You'll find 15 crystals that contain selenium listed below together with their maximum zone-centre phonon frequency without LO shift and Poisson's ratio, each calculated with PET-MAD-S 1.6+D3(BJ) using UPET.

```
crystal      structure  max. phonon at Γ, no LO shift (cm⁻¹)  Poisson's ratio
ZrHf3Te3Se5         Pm                                   241             0.22
BiSb3Te4Se2         Cm                                   179             0.25
Sb4Se3S3            Pm                                   315             0.25
W3MoSe2S6         Imm2                                   429             0.26
Bi2Sb2Te5Se       C2/m                                   168             0.26
SbAsTe2Se          R3m                                   205             0.27
GaIn2Se3            P1                                   262             0.27
Bi2Sb2Te5Se        R3m                                   179             0.27
ZnPbSe2            R3m                                   256             0.28
Zn5Te3Se2          R3m                                   231             0.28
Zn2TeSe            R3m                                   215             0.29
Zn3HgTe2Se2       Pmm2                                   216             0.31
MgZnSe2          P-6m2                                   322             0.34
Cd2TeSe            R3m                                   173             0.36
Cd2Hg2SeS3        Pmm2                                   274             0.40
```

Comparing Poisson's ratio with maximum zone-centre phonon frequency without LO shift across these crystals, I find no recognisable pattern. Averaged over the 5 crystals that contain antimony, the Poisson's ratio is 0.26. For the others it is 0.30.